Films that contain cadmium compared by surface energy, mean nearest-neighbour distance and work function

The table lists the surface energy, mean nearest-neighbour distance and work function of 10 films that contain cadmium. All values were calculated with PBE in VASP.

```
crystal         crystal structure    film  surface energy (J/m²)  mean nearest-neighbour distance (Å)  work function (eV)
CdSe(001)               rock salt  14.3 Å                    0.2                                 2.82                5.08
CdSb4(001)                 P2_1/c  18.1 Å                    0.3                                 2.85                4.74
MnCdTe2(10-10)              P-3m1  14.7 Å                    0.3                                 2.91                4.83
CdTe(110)               rock salt   6.4 Å                    0.4                                 3.01                4.77
Cd2SeS(11-20)                R-3m   6.0 Å                    0.6                                 2.74                5.02
Mg3Cd(10-11)             P6_3/mmc  14.9 Å                    0.7                                 3.08                3.81
CdAg2(100)                   Immm   9.1 Å                    0.8                                 2.89                4.04
La2CdSi(010)                 Amm2   6.8 Å                    0.9                                 2.91                3.03
La2CdCu2(100)                Cmmm   8.7 Å                    1.0                                 2.79                3.16
Cd2Ni3Sn2(110)               C2/m   3.9 Å                    1.0                                 2.50                4.25
```

A larger work function usually goes with a lower surface energy here. This is a tendency, not a strict rule. Compare Cd2SeS(11-20) with CdSb4(001). The work function of Cd2SeS(11-20) is larger, at 5.02 eV versus 4.74 eV. Its surface energy, at 0.6 J/m² versus 0.3 J/m², is higher all the same. CdSe(001) and Cd2SeS(11-20) are close in work function: 5.08 eV and 5.02 eV. In surface energy they are far apart: 0.2 J/m² and 0.6 J/m².